## Point defects in crystals that contain silicon: change in volume per atom and distance to the site's neighbours from calculation

The change in volume per atom and distance to the site's neighbours shown for these 14 point defects in crystals that contain silicon are calculated values, obtained with r2SCAN in GPAW.

```
crystal    crystal structure                      defect  change in volume (%)  mean distance to neighbours (Å)
SiGeSn                  P3m1                     12.5% B                  -3.5                             2.20
Si11Ge                  Pmm2   P-doped, cell of 24 atoms                  -1.0                             2.35
Si3Ge5                  P3m1                    3.33% Sb                   1.2                             2.61
W2Si3Ge                   Cm                      25% Ga                   0.0                             2.66
Si5Ge7                    Cm                      20% In                   4.8                             2.59
Si8GeSn3                P31m                    12.5% Sb                   4.7                             2.74
Ti5Si3              P6_3/mcm                      10% Nb                   0.3                             3.00
Si3Ge4Sn                Pmm2                    12.5% As                   0.4                             2.56
Si                      Ia-3                    6.25% As                   0.4                             2.45
Ti3SiC2             P6_3/mmc                       25% N                  -1.6                             2.13
Si4GeSn                 P3m1                     12.5% P                  -0.9                             2.50
SiSn             zinc blende  Ga-doped, cell of 32 atoms                  -1.4                             2.45
Si3Ge5Sn2                R3m  Sb-doped, cell of 30 atoms                   2.2                             2.71
NbSi2                 P6_422                    5.56% As                   0.5                             2.89
```

- Where the change in volume per atom is larger, the distance to the site's neighbours is usually larger too.
- One pair that goes against it is Si5Ge7 with 20% In and Ti5Si3 with 10% Nb. Although Si5Ge7 with 20% In has the larger change in volume per atom, 4.8 % compared with 0.3 %, its distance to the site's neighbours of 2.59 Å is smaller than the 3.00 Å of Ti5Si3 with 10% Nb.
- Of all the crystals listed, Ti5Si3 with 10% Nb has the largest distance to the site's neighbours (3.00 Å) and Ti3SiC2 with 25% N the smallest distance to the site's neighbours (2.13 Å).